# Calculated net spin moments per atom of crystals of four elements

Calculations with BLYP in SIESTA 5.4.2 give the net spin moments per atom for the 13 crystals of four elements in the table below. Before these calculations, the structures were relaxed with a different method, PBEsol. The mean atomic mass is fixed by the composition, so it is given here without any calculation. Calculations of this kind do not tell us whether all of these crystals can actually be made. Some of them exist only on paper.

| crystal | structure | mean atomic mass (u) | net moment per atom (μB) |
|---|---|---|---|
| FeAg2GeSe4 | Pmn2_1 | 82.51 | 0.50 |
| La2AlFeO6 | I4/m | 45.66 | 0.49 |
| TaFePb2O6 | P4/mmm | 74.72 | 0.38 |
| NbCo3Cu3Os | P-4m2 | 81.32 | 0.37 |
| BaSrRu2O6 | Fm-3m | 52.31 | 0.33 |
| CrWMoN3 | R32 | 62.30 | 0.26 |
| Ca2NiCuO6 | P4/mmm | 29.84 | 0.12 |
| La2AlRuO6 | I4/m | 50.19 | 0.10 |
| Ca2CrNiO6 | P4/mmm | 28.68 | 0.08 |
| TiVMo2O8 | P-1 | 34.89 | 0.07 |
| Al3CoNi4Si2 | Amm2 | 43.08 | 0.03 |
| FeCuSO | Cm | 41.86 | 0.00 |
| CoCuSO | Cm | 42.63 | 0.00 |

Averaged over the 4 crystals that contain iron, the net spin moment per atom is 0.34 μB, compared with 0.15 μB for the remaining crystals. There is a tendency for the net spin moment per atom and the mean atomic mass to rise together: crystals with a larger net spin moment per atom usually have a higher mean atomic mass. Ca2NiCuO6 and Al3CoNi4Si2 go against this. Although Ca2NiCuO6 has the larger net spin moment per atom of the two (0.12 μB and 0.03 μB), its mean atomic mass of 29.84 u is lower than the 43.08 u of Al3CoNi4Si2.